Here are 7 phosphorus-doped crystals with their change in volume per atom and maximum gap near the Fermi level. These values come from PBEsol calculations run in the unnamed code.

```
crystal  crystal structure                                                              defect  change in volume (%)  max. gap near the Fermi level (eV)
Zn3HgS4              P-4m2  P-doped, +1.2% biaxial strain in the (001) plane, cell of 32 atoms                   0.4                                0.97
Si4SnC5                R3m                                           P-doped, cell of 40 atoms                  −0.6                                0.96
Ba2SnO4             I4/mmm                                           P-doped, cell of 35 atoms                   5.0                                1.40
Cd3SeS2                 Cm                                           P-doped, cell of 36 atoms                  −0.8                                0.68
MgGeN2              Pna2_1                                           P-doped, cell of 32 atoms                   4.2                                2.12
SiO2              P4_12_12                                           P-doped, cell of 48 atoms                  −0.5                                5.35
Si11Ge3                 Cm                                           P-doped, cell of 28 atoms                  −0.9                                0.25
```

Looking down the columns, crystals with a larger change in volume per atom usually also show a larger maximum gap near the Fermi level. For P-doped Ba2SnO4 and P-doped SiO2, the change in volume per atom is 5.0 % and −0.5 %, and the maximum gap near the Fermi level is 1.40 eV and 5.35 eV. Here the crystal with the larger change in volume per atom has the smaller maximum gap near the Fermi level, against the tendency. If you take the 3 entries that contain silicon, their change in volume per atom averages −0.7 %. For the others the average is 2.2 %.